## Elastic constant C12, elastic constant C11 and mean nearest-neighbour distance for a set of crystals that contain magnesium

Calculations with PBEsol in VASP 6.6.1 give the elastic constant C12, elastic constant C11 and mean nearest-neighbour distance of the 14 crystals that contain magnesium listed here.

```
crystal	structure	C12 (GPa)	C11 (GPa)	mean nearest-neighbour distance (Å)
MgSiO3	R-3c	91	256.0	1.691
Rb2BaMgP2O8	P-3m1	72	157.2	1.851
LaMgNO	P4/mmm	71	187.0	2.325
KYMgN2	P-4m2	62	102.2	2.399
MgHg2S3	P3m1	50	88.5	2.499
Mg5TeSe4	I-4m2	27	69.6	2.598
Mg2SeS	R-3m	39	136.7	2.648
Mg3Cd3Te5Se	P3m1	34	57.8	2.744
Mg2AgPt	P4/mmm	92	101.6	2.754
KMg4As2P	P4/mmm	14	86.8	2.755
MgTe	zinc blende	32	45.7	2.789
Li2MgSn	P6_3/mmc	31	88.7	2.800
KMgAs	P6_3mc	27	64.6	2.857
SrMgSi	P4/nmm	16	94.5	2.953
```

Among these crystals, the mean nearest-neighbour distance is largest for SrMgSi and smallest for MgSiO3, at 2.953 Å and 1.691 Å respectively. On the whole, the crystals whose elastic constant C12 is higher are those whose mean nearest-neighbour distance is smaller.

The trend does not hold everywhere. Compared with KYMgN2, Mg2AgPt has a higher elastic constant C12 (92 GPa against 62 GPa), but its mean nearest-neighbour distance is larger (2.754 Å against 2.399 Å). Although their elastic constant C12 is almost identical, at 91 GPa for MgSiO3 and 92 GPa for Mg2AgPt, the two differ clearly in mean nearest-neighbour distance, with 1.691 Å and 2.754 Å.